The table lists the maximum shift of a host atom, defect formation energy and outward shift of the neighbours of 10 point defects in crystals that contain germanium, calculated with MACE-MPA-0 in MACE.

| crystal | crystal structure | defect | max. shift of a host atom (Å) | defect formation energy (eV) | mean outward shift of neighbours (Å) |
|---|---|---|---|---|---|
| SiGe2Sn | P-4m2 | Si-on-Ge antisite, cell of 32 atoms | 0.049 | 0.0 | -0.043 |
| Ti2Si3Ge | C222 | Ge-on-Si antisite (next to 3 Ge, 6 Si and 5 Ti), cell of 24 atoms | 0.059 | 0.3 | 0.014 |
| SiGeO4 | Cmmm | Si-on-Ge antisite, cell of 24 atoms | 0.092 | -2.9 | -0.071 |
| SiGe3Sn2N8 | R3m | Sn-on-Ge antisite, cell of 28 atoms | 0.099 | 0.6 | 0.091 |
| Si3Ge2SnN8 | C2 | Si-on-Ge antisite, cell of 28 atoms | 0.114 | -2.2 | -0.098 |
| Ge7C | P3m1 | Ge vacancy (site 2 of 7), cell of 31 atoms | 0.368 | 1.2 | -0.305 |
| Si9GeC2 | Pm | Si-on-C antisite (site 1 of 2), cell of 24 atoms | 0.400 | 0.1 | 0.275 |
| GeSn | Fmmm | Sn vacancy, +3% biaxial strain in the (001) plane, cell of 35 atoms | 0.403 | 0.7 | -0.133 |
| Si3Ge | P3m1 | Si vacancy (site 6 of 12), cell of 47 atoms | 0.466 | 2.7 | -0.229 |
| Si4Ge3Sn3 | R3m | Sn vacancy (next to 4 Si), cell of 29 atoms | 2.558 | 0.7 | -0.784 |

Defect formation energy and maximum shift of a host atom are positively correlated in this set: crystals whose defect formation energy is higher mostly have a larger maximum shift of a host atom. The trend does not hold for the Ge-on-Si antisite in Ti2Si3Ge and the Si-on-Ge antisite in Si3Ge2SnN8. Although the defect formation energy of the Ge-on-Si antisite in Ti2Si3Ge, 0.3 eV, is higher than that of the Si-on-Ge antisite in Si3Ge2SnN8, -2.2 eV, the maximum shift of a host atom of the Ge-on-Si antisite in Ti2Si3Ge (0.059 Å) is smaller than that of the Si-on-Ge antisite in Si3Ge2SnN8 (0.114 Å). All defects considered are neutral. Their energies are given for exchange of atoms with the pure elements.